### Films with (010) faces that contain nitrogen and their calculated electron affinity, surface energy and band gap

This table covers 20 films with (010) faces that contain nitrogen. For each crystal it gives the electron affinity, surface energy and band gap. The values come from calculations with PBEsol, run in VASP 6.6.1.

```
crystal,crystal structure,film,electron affinity (eV),surface energy (J/m²),band gap (eV)
NaLiH4N2(010),Fdd2,6.3 Å,1.6,0.212,2.248
Y2AlGaN4(010),Cm,7.0 Å,2.1,0.891,1.582
Sc3In2N5(010),Immm,4.5 Å,2.6,1.066,1.432
YScN2(010),C2/m,8.3 Å,2.7,2.535,0.266
CaLiN(010),Pnma,5.4 Å,2.7,1.149,0.588
ScAlInN3(010),Imm2,8.9 Å,2.8,1.006,1.601
Sc2InN3(010),Immm,9.1 Å,3.0,1.109,1.127
Sc3InN4(010),C2/m,6.4 Å,3.2,2.385,1.017
Sc4InN5(010),Immm,6.8 Å,3.2,1.218,0.627
Sc2AlIn2N5(010),Imm2,6.8 Å,3.2,1.007,0.963
AlBN2(010),Pmc2_1,5.0 Å,3.3,2.813,1.931
Sc4AlN5(010),Immm,6.7 Å,3.4,1.280,0.346
GaAlN2(010),Cm,7.9 Å,3.6,2.153,2.215
Al3InN4(010),Cm,6.4 Å,3.9,1.930,1.788
B4PN3(010),Cm,5.2 Å,4.3,1.013,1.335
SiGeN2O(010),Cm,6.0 Å,4.7,1.942,1.898
Ti2N2O(010),Cc,10.2 Å,4.7,1.364,1.629
Al3Ga2P4N(010),Cm,5.6 Å,4.9,0.991,0.629
HfWN2O2(010),Pc,5.0 Å,5.0,0.522,2.366
Si2SnN4(010),P2_1/m,6.1 Å,5.2,2.034,0.761
```

In this table, the surface energy and the band gap show no clear relation. ScAlInN3(010) and Al3Ga2P4N(010) have nearly the same surface energy, 1.006 J/m² and 0.991 J/m². Their band gap differs clearly, with 1.601 eV against 0.629 eV. Of the crystals in the table, 3 contain oxygen. For these, the band gap averages 1.964 eV. For the rest, it averages 1.203 eV.